The table lists the electron affinity, surface energy and mean nearest-neighbour distance of 10 films that contain lead, calculated with r2SCAN in VASP.

| crystal | crystal structure | film | electron affinity (eV) | surface energy (J/m²) | mean nearest-neighbour distance (Å) |
|---|---|---|---|---|---|
| Pb4Te3S(100) | C2/m | 21.8 Å | 4.2 | 0.399 | 3.0017 |
| Pb3Se2S(11-20) | P-3m1 | 4.3 Å | 3.0 | 0.226 | 2.7716 |
| PbF2(001) | Pnma | 3.8 Å | 1.9 | 0.246 | 2.2883 |
| CdPbTeS(11-20) | R3m | 8.4 Å | 3.6 | 0.215 | 2.6552 |
| Pb4TeSeS2(100) | C2/m | 14.0 Å | 4.1 | 0.391 | 2.8232 |
| CdPbSeS(10-10) | P6_3mc | 3.6 Å | 3.6 | 0.294 | 2.6096 |
| PbTe(010) | NiAs type | 15.5 Å | 4.1 | 0.289 | 3.1512 |
| Pb3TeSe2(110) | P2/m | 7.6 Å | 4.1 | 0.353 | 2.8790 |
| Cd2Pb3Se5(010) | C2/m | 12.0 Å | 3.5 | 0.204 | 2.8057 |
| CdPb4Te4S(11-20) | R3m | 4.4 Å | 3.5 | 0.166 | 2.8869 |

Pb4Te3S(100) has the largest electron affinity in the table (4.2 eV), and PbF2(001) has the smallest electron affinity (1.9 eV). Crystals with a larger electron affinity tend to have a higher surface energy. Compared with PbF2(001), Cd2Pb3Se5(010) has a larger electron affinity (3.5 eV against 1.9 eV), while its surface energy is lower (0.204 J/m² against 0.246 J/m²). For the subset of 6 crystals that contain tellurium, the mean electron affinity is 3.9 eV. For the remaining crystals it is 3.0 eV.